**Comparison of crystals of two elements by calculated volume per atom and density**

The table collects the calculated volume per atom and density of 9 crystals of two elements, obtained with PBEsol as implemented in GPAW. Unlike the other quantities, the mean atomic mass was not calculated but derived from the formula.

| crystal | structure | volume per atom (Å³) | mean atomic mass (u) | density (g/cm³) |
|---|---|---|---|---|
| As3P | R-3m | 19.6 | 64 | 5.4 |
| Zn2Ga | I4/mmm | 15.3 | 67 | 7.3 |
| V3B4 | Immm | 8.4 | 28 | 5.5 |
| TeO3 | R-3c | 11.5 | 44 | 6.3 |
| Al4Pt | I4/m | 15.2 | 61 | 6.6 |
| GeO2 | Pa-3 | 8.7 | 35 | 6.6 |
| NbW | P4/mmm | 16.8 | 138 | 13.7 |
| In2Se3 | R-3c | 25.4 | 93 | 6.1 |
| Au3Ge | Fm-3m | 17.5 | 166 | 15.7 |

The volume per atom is largest for In2Se3 (25.4 Å³) and smallest for V3B4 (8.4 Å³). Crystals with a higher mean atomic mass tend to have a larger volume per atom as well. Counter to the trend, NbW shows a volume per atom of 16.8 Å³, which is smaller than the 19.6 Å³ found for As3P, even though NbW has the higher mean atomic mass (138 u against 64 u).